Computed effective hole mass and band gap across crystals of space group Cm

The table below lists the effective hole mass and band gap of 8 crystals of space group Cm, all calculated with r2SCAN in VASP 6.6.1. The structures themselves come from an earlier relaxation with r2SCAN+D3(BJ).

| crystal | hole mass (mₑ) | band gap (eV) |
|---|---|---|
| Sb2Te2S | 0.365 | 0.59 |
| W2Se3S | 0.799 | 1.11 |
| In6Se5S | 0.240 | 0.89 |
| ZrHfSe2S2 | 0.336 | 0.94 |
| W4TeSe6S | 0.884 | 0.98 |
| MgSn5O6 | 0.784 | 0.91 |
| BiSbS3 | 2.083 | 1.16 |
| PtSn2Se5S | 0.416 | 1.15 |

BiSbS3 tops the list for band gap with 1.16 eV, while Sb2Te2S comes last with 0.59 eV. Where the effective hole mass is larger, the band gap is mostly larger too. W4TeSe6S and PtSn2Se5S go against this tendency. W4TeSe6S has the larger effective hole mass (0.884 mₑ against 0.416 mₑ), yet its band gap is smaller than that of PtSn2Se5S: 0.98 eV compared with 1.15 eV.